In the table, 9 point defects in crystals that contain sulfur appear with their maximum shift of a host atom, gap between filled and empty levels and defect formation energy. Each value was calculated with PBEsol in VASP.

| crystal | crystal structure | defect | max. shift of a host atom (Å) | gap between filled and empty levels (eV) | defect formation energy (eV) |
|---|---|---|---|---|---|
| Cd2SeS | P3m1 | S-on-Se antisite, cell of 36 atoms | 0.1 | 0.69 | -0.15 |
| Zn2TeS | R3m | S-on-Te antisite, cell of 28 atoms | 0.2 | 0.49 | -0.98 |
| SnSeS | Imma | S-on-Se antisite, cell of 24 atoms | 0.0 | 0.32 | -0.13 |
| InPS4 | I-4 | In vacancy, cell of 29 atoms | 1.7 | 0.26 | 3.88 |
| Pb2TeS | R-3m | Te-on-Pb antisite, cell of 28 atoms | 0.5 | 0.03 | 1.87 |
| BeCdSeS | Pmm2 | Cu interstitial, cell of 33 atoms | 0.5 | 0.00 | 2.65 |
| ZnCd3S4 | P3m1 | Cd vacancy (site 2 of 3), cell of 31 atoms | 0.2 | 0.00 | 3.80 |
| CdHgSeS | R3m | Hg-on-Se antisite, −3% biaxial strain in the (0001) plane, cell of 28 atoms | 0.8 | 0.00 | 2.36 |
| Mg3ZnS3O | Amm2 | Mg vacancy (next to 2 O), cell of 31 atoms | 0.5 | 0.00 | 5.21 |

As a rule, though not without exceptions, the crystals with the larger gap between filled and empty levels were those with the lower defect formation energy. One exception was the In vacancy in InPS4. Its gap between filled and empty levels of 0.26 eV was larger than the 0.00 eV of the Hg-on-Se antisite in CdHgSeS, but its defect formation energy of 3.88 eV was higher than the 2.36 eV of the Hg-on-Se antisite in CdHgSeS. We treated the defects as neutral and referred their energies to the pure elements as the source and sink of atoms.